### Computed volume per atom, density and formation energy for crystals that contain molybdenum

For 8 crystals that contain molybdenum, the volume per atom, density and formation energy were calculated with LDA using SIESTA 5.4.2, and the results are given in the following table. Unlike the other columns, the mean atomic mass was taken from the formula rather than calculated. Calculations of this type could not tell whether each of the crystals was possible to make, and a number of them existed only on paper.

<table>
<tr><th>crystal</th><th>structure</th><th>volume per atom (Å³)</th><th>density (g/cm³)</th><th>formation energy (eV/atom)</th><th>mean atomic mass (u)</th></tr>
<tr><td>NbMoN</td><td>P3m1</td><td>12.63</td><td>8.888</td><td>-0.87</td><td>67.62</td></tr>
<tr><td>WMoSi4</td><td>P4/mmm</td><td>13.13</td><td>8.268</td><td>-0.52</td><td>65.36</td></tr>
<tr><td>WMo</td><td>P2_1/m</td><td>15.30</td><td>15.185</td><td>0.00</td><td>139.90</td></tr>
<tr><td>TaNbMo2S8</td><td>P-6m2</td><td>17.41</td><td>5.740</td><td>-1.33</td><td>60.19</td></tr>
<tr><td>Nb2WMoS8</td><td>Cm</td><td>17.57</td><td>5.688</td><td>-1.21</td><td>60.17</td></tr>
<tr><td>TiMoSe3S</td><td>P3m1</td><td>19.40</td><td>5.889</td><td>-0.96</td><td>68.80</td></tr>
<tr><td>Mo2TeSe3</td><td>P3m1</td><td>20.78</td><td>7.410</td><td>-0.58</td><td>92.74</td></tr>
<tr><td>WMo3Te7Se</td><td>P3m1</td><td>23.54</td><td>8.489</td><td>-0.25</td><td>120.32</td></tr>
</table>

A higher formation energy was usually found in the crystals whose density was higher. This tendency did not hold for NbMoN and WMoSi4. Although NbMoN had the higher density (8.888 g/cm³ against 8.268 g/cm³), its formation energy of -0.87 eV/atom was lower than the -0.52 eV/atom of WMoSi4. Splitting the table gave a mean density of 5.772 g/cm³ for the 3 crystals that contain sulfur and of 9.648 g/cm³ for the others. The highest density in the table was that of WMo (15.185 g/cm³), and the lowest was that of Nb2WMoS8 (5.688 g/cm³).